This data set lists the formation energy and band gap of 9 crystals that contain aluminium, all calculated with PBE+D3(BJ) in VASP.

\begin{tabular}{lrr}
\hline
crystal & formation energy (eV/atom) & band gap (eV) \\
\hline
AlBN2 (Cm) & -0.35 & 0.0 \\
Al3B5P8 (P3m1) & 0.04 & 0.0 \\
AlB2P3 (P3m1) & 0.09 & 0.0 \\
AlGaAu (half-Heusler) & -0.29 & 0.0 \\
Al4AsPN2 (Imm2) & 0.30 & 0.0 \\
AlB5Sb6 (Amm2) & 0.92 & 0.0 \\
AlAs (NiAs type) & -0.26 & 0.0 \\
AlGaTl2Se3S (P3m1) & -0.36 & 0.3 \\
Ga3AlN4 (Imm2) & -0.40 & 1.2 \\
\hline
\end{tabular}

The formation energies and band gaps in the table broadly move in opposite directions, so that a crystal with a higher formation energy usually has a smaller band gap.